Using MACE-MPA-0 as implemented in MACE, we obtain the Young's modulus, longitudinal speed of sound, bulk modulus and Debye temperature of 19 crystals that contain manganese, shown in the table.

| crystal | structure | Young's modulus (GPa) | longitudinal speed of sound (km/s) | bulk modulus (GPa) | elastic Debye temperature (K) |
|---|---|---|---|---|---|
| MnB2 | P6/mmm | 414.43 | 8.936 | 247.27 | 915.03 |
| MnNi5Pt2 | Cmmm | 238.59 | 5.132 | 199.31 | 392.19 |
| MnGaCo2 | Heusler | 236.87 | 5.890 | 170.56 | 481.57 |
| Mn3GaC | Pm-3m | 229.95 | 6.306 | 160.42 | 525.05 |
| MnNi6Sn | P4/mmm | 222.02 | 5.702 | 179.10 | 446.38 |
| HfMnSi | Cmcm | 215.99 | 5.198 | 143.68 | 401.53 |
| VMnAsP | P3m1 | 210.23 | 6.123 | 122.69 | 506.14 |
| MnAl5Co2Ni2 | P4/mmm | 208.42 | 6.694 | 153.36 | 540.35 |
| MnNi2Pt | C2/m | 205.69 | 4.840 | 170.65 | 367.04 |
| MnCoGe2 | P6/mmm | 194.26 | 5.616 | 132.78 | 437.31 |
| Mn2Fe3CoNi4 | P4mm | 192.09 | 5.305 | 130.69 | 446.14 |
| MnNiPdPt | Pmmm | 191.36 | 4.683 | 172.26 | 336.25 |
| MnCoRhGe | F-43m | 146.73 | 5.480 | 204.43 | 343.26 |
| Mn3Fe3SbP2 | P-6 | 133.25 | 5.024 | 125.82 | 369.27 |
| MnFe2Co | R-3m | 127.69 | 4.870 | 135.69 | 356.18 |
| Mn3Al5Ag2 | P4/mmm | 112.66 | 5.353 | 111.89 | 366.84 |
| Mn3Cu2AuSn2 | Pm | 85.45 | 3.585 | 78.78 | 244.98 |
| MnCuS2 | R-3m | 81.21 | 4.806 | 62.83 | 342.57 |
| Mn2NCl | P-4m2 | 56.73 | 4.697 | 69.40 | 295.39 |

In most cases, the crystal with the higher longitudinal speed of sound also has the higher Debye temperature. Compared with MnNi5Pt2, MnCoRhGe has a higher longitudinal speed of sound (5.480 km/s against 5.132 km/s) but a lower Debye temperature (343.26 K against 392.19 K), contrary to the trend. With 915.03 K, MnB2 tops the table in Debye temperature, and Mn3Cu2AuSn2 comes last with 244.98 K.